# Computed minimum optical phonon frequency, density, maximum zone-centre phonon frequency without LO shift and mean nearest-neighbour distance of selected crystals that contain zirconium

The table lists the minimum optical phonon frequency, density, maximum zone-centre phonon frequency without LO shift and mean nearest-neighbour distance of 8 crystals that contain zirconium. All values were calculated with MACE-MPA-0 in MACE.

| crystal | structure | min. optical phonon at Γ (cm⁻¹) | density (g/cm³) | max. phonon at Γ, no LO shift (cm⁻¹) | mean nearest-neighbour distance (Å) |
|---|---|---|---|---|---|
| ZrSi4Ge4C | Imm2 | 33.0 | 4.2 | 479.11 | 2.2765 |
| Zr3HfS4O4 | Cmmm | -34.5 | 5.2 | 619.82 | 2.2463 |
| ZrNb2WN4 | P3m1 | 80.2 | 9.7 | 577.70 | 2.2120 |
| ZrS | WC type | 282.1 | 5.8 | 289.34 | 2.6339 |
| Zr3HfSi4 | Pm | 86.2 | 6.7 | 351.64 | 2.5833 |
| BaSrZr2O6 | P4/mmm | -58.4 | 5.5 | 751.43 | 2.2792 |
| ZrSi2SnO8 | Pm | 119.5 | 5.2 | 850.23 | 1.8767 |
| Zr3Hf2O10 | I4/mmm | 54.0 | 7.8 | 690.13 | 2.2134 |

Crystals with a higher maximum zone-centre phonon frequency without LO shift mostly have a smaller mean nearest-neighbour distance. An exception appears with BaSrZr2O6 and ZrNb2WN4. With 751.43 cm⁻¹, BaSrZr2O6 has the higher maximum zone-centre phonon frequency without LO shift, while ZrNb2WN4 has 577.70 cm⁻¹. The mean nearest-neighbour distance of BaSrZr2O6, 2.2792 Å, is larger than the 2.2120 Å of ZrNb2WN4. Sorted by mean nearest-neighbour distance, the table starts with ZrSi2SnO8 at 1.8767 Å. It ends with ZrS at 2.6339 Å. In the table, a minus sign marks a frequency as imaginary. Any imaginary frequency means the structure is not stable as given.